# Calculated effective hole mass and mean nearest-neighbour distance of crystals of four elements

Calculated values of the effective hole mass and mean nearest-neighbour distance are reported here for 11 crystals of four elements. All calculations were carried out in the unnamed code at the r2SCAN level.

| crystal | hole mass (mₑ) | mean nearest-neighbour distance (Å) |
|---|---|---|
| MgZn2CdTe4 (P-4m2) | 0.3 | 2.7024 |
| HfTiZn2O6 (R3) | 2.3 | 1.9555 |
| Zn2AlAgS4 (I-42m) | 0.7 | 2.3142 |
| BeCd2Se2S (I-4m2) | 0.3 | 2.4174 |
| YSc3Al2N6 (C2) | 0.4 | 2.1268 |
| MgZn3C4N8 (R-3m) | 0.7 | 1.4634 |
| Pb8Te4SeS3 (R-3m) | 0.1 | 3.0861 |
| Cd6Te3Se2S (P3m1) | 0.3 | 2.6866 |
| MgPbAsP (I2_12_12_1) | 0.1 | 2.5876 |
| Li2Ga2SeS3 (C2) | 0.6 | 2.3352 |
| SrAlGaSe4 (P4/nbm) | 0.7 | 2.5277 |

Of all entries, Pb8Te4SeS3 has the largest mean nearest-neighbour distance, at 3.0861 Å, while MgZn3C4N8 has the smallest, at 1.4634 Å. A tendency is seen for the mean nearest-neighbour distance to fall as the effective hole mass rises: a larger effective hole mass mostly goes with a smaller mean nearest-neighbour distance. An exception is found in SrAlGaSe4 and YSc3Al2N6: the effective hole mass of SrAlGaSe4 is larger (0.7 mₑ against 0.4 mₑ), yet its mean nearest-neighbour distance is larger (2.5277 Å against 2.1268 Å).